Calculated shear modulus, longitudinal speed of sound, density and formation energy for crystals that contain niobium

The table lists the shear modulus, longitudinal speed of sound, density and formation energy of 14 crystals that contain niobium, calculated with MACE-MPA-0+D3(BJ) in MACE.

| crystal | structure | shear modulus (GPa) | longitudinal speed of sound (km/s) | density (g/cm³) | formation energy (eV/atom) |
|---|---|---|---|---|---|
| ScTaNbAlO8 | Cm | 62.0 | 7.0 | 5.0 | -3.143 |
| ScNbGe2O8 | I-4m2 | 72.1 | 7.7 | 5.0 | -2.451 |
| Na2TaNbO6 | P4/mmm | 100.9 | 7.7 | 5.5 | -2.713 |
| TaNb3N4 | Pmm2 | 170.0 | 7.9 | 9.9 | -1.115 |
| Y6TaNbO14 | C2/m | 89.1 | 7.0 | 5.8 | -3.572 |
| TaNb2P3 | Cm | 130.5 | 7.2 | 8.4 | -1.042 |
| NbInC2 | P6_3mc | 37.1 | 5.1 | 6.2 | 0.591 |
| Li4TaNb3O12 | R3 | 64.7 | 6.1 | 5.3 | -2.743 |
| TaNbN2 | Imm2 | 163.4 | 7.2 | 11.7 | -1.117 |
| YNbSi2O8 | I-4m2 | 78.8 | 8.2 | 4.5 | -3.064 |
| YNbO4 | P2_1 | 68.0 | 6.3 | 5.6 | -3.217 |
| Li4Ta3NbO12 | R3 | 83.3 | 5.9 | 6.7 | -2.867 |
| Sc2TaNbO8 | P2 | 66.8 | 6.7 | 5.8 | -3.319 |
| NbAu3Te3Se | R3m | 14.7 | 2.4 | 8.7 | -0.194 |

The data show a tendency for the longitudinal speed of sound to be higher in crystals whose shear modulus is higher. TaNbN2 and YNbSi2O8 depart from this tendency. TaNbN2 has the higher shear modulus (163.4 GPa against 78.8 GPa), yet its longitudinal speed of sound (7.2 km/s) is lower than that of YNbSi2O8 (8.2 km/s).